## Computed values of mean nearest-neighbour distance, formation energy and density for crystals of space group R3m that contain nitrogen

The following values of mean nearest-neighbour distance, formation energy and density were computed for 7 crystals of space group R3m that contain nitrogen. All calculations were performed with r2SCAN in the unnamed code.

```
crystal	mean nearest-neighbour distance (Å)	formation energy (eV/atom)	density (g/cm³)
Al4As2PN	2.226	-0.59	3.317
B5As2PN2	1.763	-0.06	4.296
ZnAlSeN	2.087	-0.71	4.943
AuCSN	1.515	0.44	4.992
Y2ScGaN4	2.299	-1.48	5.796
AlGaIn2N4	1.971	-0.50	6.021
ZrWSiN	2.281	-0.44	9.238
```

Of the crystals listed, AuCSN has the highest formation energy (0.44 eV/atom), while Y2ScGaN4 has the lowest formation energy (−1.48 eV/atom). As a rule, though not without exceptions, the mean nearest-neighbour distance is smaller for those crystals whose formation energy is higher. Exceptions do occur. For ZrWSiN, a formation energy of −0.44 eV/atom is found together with a mean nearest-neighbour distance of 2.281 Å, and for ZnAlSeN, a formation energy of −0.71 eV/atom together with a mean nearest-neighbour distance of 2.087 Å. Thus ZrWSiN has the higher formation energy, but its mean nearest-neighbour distance is larger.